# Computed density of states near the Fermi level and work function for films that contain germanium

We ran WC in SIESTA on 16 films that contain germanium. What came out is the density of states near the Fermi level and work function you see in the table. One thing to know: the crystal structures came from an earlier relaxation with PBEsol.

| crystal | crystal structure | film | DOS within 0.2 eV of the Fermi level (states/eV per atom) | work function (eV) |
|---|---|---|---|---|
| SrPd2Ge2(100) | I4/mmm | 8.7 Å | 0.59 | 3.54 |
| LaAuGe(11-20) | P6_3mc | 6.7 Å | 0.56 | 3.61 |
| BaGe5(110) | Imma | 6.3 Å | 0.25 | 3.81 |
| ScTaGe4(110) | F222 | 8.8 Å | 0.55 | 4.05 |
| Ti2Si3Ge(100) | C2 | 8.4 Å | 0.49 | 4.09 |
| Ti7Ru14Si5Ge2(110) | – | 15 Å, Ge at the surface | 0.31 | 4.15 |
| TaWGe4(100) | Cmmm | 9.4 Å | 0.62 | 4.17 |
| Ta3Si5Ge(001) | – | 13 Å, Si at the surface | 0.63 | 4.17 |
| Nb3W3Si8Ge4(001) | – | 12 Å, Ge at the surface | 0.48 | 4.21 |
| Mn3Ge(111) | Cu3Au type | 8.3 Å | 1.19 | 4.41 |
| Pd2SiGe(100) | Pmn2_1 | 7.0 Å | 0.34 | 4.46 |
| NiGe(100) | Pnma | 8.0 Å | 0.58 | 4.56 |
| Pt2SiGe(010) | Pmc2_1 | 18.1 Å | 0.39 | 4.61 |
| SnGeSiC(11-20) | R3m | 5.6 Å | 0.42 | 4.75 |
| Ta3Pt2Si3Ge(001) | – | 13 Å, Pt at the surface | 0.54 | 4.76 |
| GeSb2Te4(10-11) | R-3m | 7.3 Å | 0.67 | 4.83 |

In this set of crystals, the density of states near the Fermi level and the work function don't show a clear connection. Which crystal has the highest density of states near the Fermi level? That's Mn3Ge(111), at 1.19 states/eV per atom. The lowest belongs to BaGe5(110), at 0.25 states/eV per atom. The density of states near the Fermi level of SrPd2Ge2(100) is 0.59 states/eV per atom. For NiGe(100) it's 0.58 states/eV per atom. Almost the same. But the work function is 3.54 eV for one and 4.56 eV for the other.